Crystals that contain lithium: effective hole mass and volume per atom

Here we collect the effective hole mass and volume per atom of 13 crystals that contain lithium. The values come from calculations with LDA, run in Quantum ESPRESSO 7.5.

```
crystal              hole mass (mₑ)  volume per atom (Å³)
LiGa2AgTe4 (I-4)               0.25                28.460
LiGaTe2 (I-42d)                0.32                28.112
NaLiZn3Te4 (F-43m)             0.25                26.497
RbLiSe (P4/nmm)                0.82                24.331
Li4HI3 (Pm-3m)                 1.12                22.089
SrLi2GeS4 (I-42m)              0.72                19.612
Li2NbBiO6 (R3)                 1.99                11.262
NaLiTa2O6 (R3)                 2.41                10.952
K2Li8TaNbO10 (P1)              2.16                10.279
KLi4TaO5 (P-1)                 2.00                10.191
Li7TaO6 (R3)                   1.12                 8.767
LiGaO2 (P4/mmm)                1.13                 7.983
Li2O (antifluorite)            1.33                 7.591
```

The volume per atom and the effective hole mass tend to move in opposite directions. A larger volume per atom usually goes with a smaller effective hole mass. NaLiTa2O6 and LiGaO2 break the pattern. The volume per atom is 10.952 Å³ for NaLiTa2O6 and 7.983 Å³ for LiGaO2. The effective hole mass is 2.41 mₑ for NaLiTa2O6 and 1.13 mₑ for LiGaO2, so that of NaLiTa2O6 is larger. The volume per atom is largest for LiGa2AgTe4, at 28.460 Å³. It is smallest for Li2O, at 7.591 Å³.